The following distance to the site's neighbours and substitution energy of 10 zinc-doped crystals that contain aluminium come from calculations I ran in UPET 0.3.1 with PET-MAD-S 1.6.

```
crystal    crystal structure                      defect  mean distance to neighbours (Å)  substitution energy (eV)
TiTaAlC                P-3m1  Zn-doped, cell of 32 atoms                            2.966                      0.58
ZrAl2Ga               I4/mmm  Zn-doped, cell of 36 atoms                            2.921                      0.58
Nb3Al8                  C2/m  Zn-doped, cell of 33 atoms                            2.818                      0.46
Al6Re                   Cmcm  Zn-doped, cell of 28 atoms                            2.792                      0.21
ScAlAs2                 R-3m  Zn-doped, cell of 28 atoms                            2.699                      0.90
Al3NiCuPt                R3m  Zn-doped, cell of 24 atoms                            2.697                      0.71
AlGa7Pt4               P-43m  Zn-doped, cell of 48 atoms                            2.602                      0.24
Al2SbAs                  R3m  Zn-doped, cell of 28 atoms                            2.554                      0.55
Ga3AlAs4                Pmm2  Zn-doped, cell of 32 atoms                            2.427                      0.48
Ba2AlSbO6              Fm-3m  Zn-doped, cell of 40 atoms                            2.066                      4.82
```

The distance to the site's neighbours is largest for Zn-doped TiTaAlC and smallest for Zn-doped Ba2AlSbO6. Sorting by distance to the site's neighbours does not bring the substitution energy into any clear order.

I treat the defects as neutral and give their energies for atoms exchanged with the pure elements.